# Computed band gap, density and mean nearest-neighbour distance of selected crystals of space group C2/c

The table below lists the band gap, density and mean nearest-neighbour distance of 11 crystals of space group C2/c, calculated with r2SCAN in VASP 6.6.1. The mean atomic mass is included for comparison. It follows from the formula and was not calculated.

<table>
<tr><th>crystal</th><th>band gap (eV)</th><th>density (g/cm³)</th><th>mean nearest-neighbour distance (Å)</th><th>mean atomic mass (u)</th></tr>
<tr><td>CsAlS2</td><td>4.1</td><td>2.975</td><td>2.61</td><td>56.00</td></tr>
<tr><td>TiGe2O6</td><td>3.8</td><td>4.133</td><td>1.76</td><td>32.12</td></tr>
<tr><td>YSc2N3</td><td>0.4</td><td>4.864</td><td>2.27</td><td>36.81</td></tr>
<tr><td>AgSbS2</td><td>1.6</td><td>5.043</td><td>2.46</td><td>73.44</td></tr>
<tr><td>Ca2InPd2</td><td>0.0</td><td>5.878</td><td>2.84</td><td>81.56</td></tr>
<tr><td>Ni4B3</td><td>0.0</td><td>7.601</td><td>1.98</td><td>38.17</td></tr>
<tr><td>In2AuSn2</td><td>0.0</td><td>8.830</td><td>2.86</td><td>132.81</td></tr>
<tr><td>HfNb3N4</td><td>0.0</td><td>9.816</td><td>2.21</td><td>64.15</td></tr>
<tr><td>TaNb3N4</td><td>0.0</td><td>10.047</td><td>2.20</td><td>64.46</td></tr>
<tr><td>CoPd3</td><td>0.0</td><td>10.977</td><td>2.66</td><td>94.55</td></tr>
<tr><td>AgAuPt</td><td>0.0</td><td>16.642</td><td>2.82</td><td>166.64</td></tr>
</table>

Among these crystals, In2AuSn2 has the largest mean nearest-neighbour distance, at 2.86 Å, and TiGe2O6 the smallest, at 1.76 Å. Crystals with a larger mean nearest-neighbour distance mostly also have a higher mean atomic mass. For CsAlS2 (mean nearest-neighbour distance 2.61 Å, mean atomic mass 56.00 u) and TaNb3N4 (mean nearest-neighbour distance 2.20 Å, mean atomic mass 64.46 u), the tendency fails: the larger mean nearest-neighbour distance belongs to CsAlS2, yet its mean atomic mass is lower. Although their mean nearest-neighbour distances are close (2.84 Å for Ca2InPd2, 2.82 Å for AgAuPt), the mean atomic masses of Ca2InPd2 and AgAuPt differ clearly: 81.56 u against 166.64 u.